## Crystals that contain scandium and their calculated minimum direct gaps

Listed below are the minimum direct gaps of 11 crystals that contain scandium, as calculated using LDA and the FLEUR code. Prior to these calculations, the geometries were relaxed with PBE+D3(BJ). The values of the mean atomic mass derive from the formula of each crystal, not from the calculations.

| crystal | structure | mean atomic mass (u) | minimum direct gap (eV) |
|---|---|---|---|
| ScBiTe2Se | R3m | 117.62 | 0.5 |
| ScNbP2Br2 | Pm | 59.94 | 0.8 |
| Sc2Te2Se | R3m | 84.82 | 1.0 |
| ScAuCl4 | C2/m | 63.95 | 1.0 |
| ScI3 | P-31m | 106.41 | 2.0 |
| ScAlO3 | P3m1 | 23.99 | 3.5 |
| LuScBr2O2 | P4mm | 68.62 | 3.6 |
| ScCl3 | R-3 | 37.83 | 3.7 |
| LuScCl6 | R3 | 54.08 | 3.9 |
| YScO3 | P3m1 | 36.37 | 3.9 |
| YScCl6 | R3 | 43.32 | 3.9 |

The data indicate an inverse tendency: where the mean atomic mass is higher, the minimum direct gap is mostly smaller. One departure from the trend involves LuScCl6 and ScAlO3: LuScCl6 has the higher mean atomic mass of the two (54.08 u versus 23.99 u) but the larger minimum direct gap (3.9 eV versus 3.5 eV).